### Computed band gap, density and lattice parameter a of crystals of space group P4_2/nmc

The data cover 8 crystals of space group P4_2/nmc. Their band gap, density and lattice parameter a were computed in the unnamed code at the rVV10 level. Unlike the other columns, the mean atomic mass is fixed by the formula.

```
crystal  mean atomic mass (u)  band gap (eV)  density (g/cm³)  a (Å)
SnS2                    60.94            0.6              3.8   3.83
MgI2                    92.70            2.9              3.9   4.35
PbS2                    90.44            0.0              5.6   4.20
HgI2                   151.46            0.8              6.1   4.48
CdI2                   122.07            1.7              4.9   4.43
GeS2                    45.58            0.7              3.3   3.54
ZrSe2                   83.06            0.4              5.5   4.68
SiS2                    30.74            1.6              2.4   3.40
```

ZrSe2 has the largest lattice parameter a, with 4.68 Å. SiS2 has the smallest, with 3.40 Å. A higher density tends to go with a larger lattice parameter a. The rule does not hold for every pair. PbS2 and CdI2 form an exception. The density of PbS2 is 5.6 g/cm³, against 4.9 g/cm³ for CdI2. The lattice parameter a of PbS2 is 4.20 Å, which is smaller than the 4.43 Å of CdI2. The mean lattice parameter a is 3.74 Å for the 4 crystals that contain sulfur. It is 4.48 Å for the remaining crystals. In the series SiS2 3.40 Å, GeS2 3.54 Å, SnS2 3.83 Å, PbS2 4.20 Å, only one element changes, moving down its group. The lattice parameter a increases every time.